We calculate the formation energy, lattice parameter a, density and band gap of 8 crystals of space group P4mm that contain oxygen with revTPSS in VASP 6.6.1 and collect the values in the table below.

| crystal | formation energy (eV/atom) | a (Å) | density (g/cm³) | band gap (eV) |
|---|---|---|---|---|
| K2TaNbO6 | -2.575 | 4.00 | 5.715 | 1.65 |
| WMoO6 | -1.893 | 5.33 | 5.436 | 0.17 |
| HfPbO3 | -2.602 | 4.11 | 10.194 | 2.21 |
| PbZrO3 | -2.496 | 4.14 | 7.852 | 2.18 |
| WSO6 | -1.152 | 4.87 | 5.226 | 1.43 |
| ZrTiPb2O6 | -2.408 | 4.03 | 7.931 | 1.77 |
| WTeO6 | -1.356 | 5.37 | 6.087 | 0.74 |
| ZrTiSn2O6 | -2.387 | 3.96 | 5.832 | 1.05 |

HfPbO3 has the largest band gap in the table, 2.21 eV, and WMoO6 the smallest, 0.17 eV. A higher formation energy tends to go with a smaller band gap. Compare WSO6 with WMoO6: WSO6 has the higher formation energy (-1.152 eV/atom versus -1.893 eV/atom) but the larger band gap (1.43 eV versus 0.17 eV). We split the table: the 3 crystals that contain lead average 2.05 eV in band gap, the others 1.01 eV.